# Results for crystals that contain molybdenum: minimum optical phonon frequency, maximum zone-centre phonon frequency without LO shift and band gap

For 8 crystals that contain molybdenum, we calculated minimum optical phonon frequency, maximum zone-centre phonon frequency without LO shift and band gap with rVV10 as implemented in VASP 6.6.1, and the results are collected below. The mean atomic mass in the table is not a calculated result: it follows directly from the chemical formula.

| crystal | mean atomic mass (u) | min. optical phonon at Γ (cm⁻¹) | max. phonon at Γ, no LO shift (cm⁻¹) | band gap (eV) |
|---|---|---|---|---|
| TiMo3Se8 (P-6m2) | 80.62 | 14 | 324.3 | 0.000 |
| WMoTe3S (P3m1) | 115.77 | 22 | 358.6 | 0.335 |
| PtMoS4 (P-6m2) | 69.88 | 22 | 416.0 | 0.000 |
| WMoTe4 (Pmmn) | 131.70 | 22 | 266.6 | 0.752 |
| PtMoTe4 (P-6m2) | 133.57 | 21 | 251.4 | 0.000 |
| WMoS4 (P-6m2) | 68.01 | 27 | 445.0 | 0.854 |
| WMoSe4 (P-6m2) | 99.28 | 23 | 331.4 | 0.822 |
| TiMo3Te8 (P-6m2) | 113.04 | 16 | 271.1 | 0.000 |

If we split the table, the 4 crystals that contain tungsten average 0.691 eV in band gap, the remaining ones 0.000 eV. There is a clear tendency in the table for a higher minimum optical phonon frequency to come with a larger band gap.